**Results for crystals of two elements: Fermi velocity and density of states near the Fermi level**

This page collects calculated Fermi velocity and density of states near the Fermi level for 12 crystals of two elements. The calculations used PBE as implemented in Elk. Structure relaxation was done earlier, with r2SCAN. Only the mean atomic mass is not a calculated value. It is derived from the formula.

```
crystal,structure,mean Fermi velocity (×10⁵ m/s),DOS within 0.2 eV of the Fermi level (states/eV per atom),mean atomic mass (u)
VB,Cmcm,3.918,0.30,30.9
MoB2,P6/mmm,6.435,0.50,39.2
Mo2N,R-3m,3.987,0.58,68.6
TiPd,Pmma,2.889,1.18,77.1
TiPd,CsCl type,3.628,1.53,77.1
InCu,R-3m,11.991,0.36,89.2
NbRh,Pmma,3.983,1.03,97.9
NaPb,P4/mmm,10.376,0.47,115.1
NaPb,R-3m,7.614,0.60,115.1
PdTe2,CdI2 type,6.378,0.49,120.5
NbIr,Pmma,4.190,0.98,142.6
AgAu,P4/mmm,12.222,0.29,152.4
```

TiPd (CsCl type) has the highest density of states near the Fermi level, at 1.53 states/eV per atom. AgAu has the lowest, at 0.29 states/eV per atom. There is a general tendency for the density of states near the Fermi level to be lower in crystals where the Fermi velocity is higher. NaPb (R-3m) and VB break the pattern. NaPb (R-3m) has the higher Fermi velocity, 7.614 ×10⁵ m/s to 3.918 ×10⁵ m/s, but its density of states near the Fermi level is higher, 0.60 states/eV per atom to 0.30 states/eV per atom. Among the 3 crystals that contain palladium, the density of states near the Fermi level averages 1.07 states/eV per atom. The other crystals average 0.57 states/eV per atom.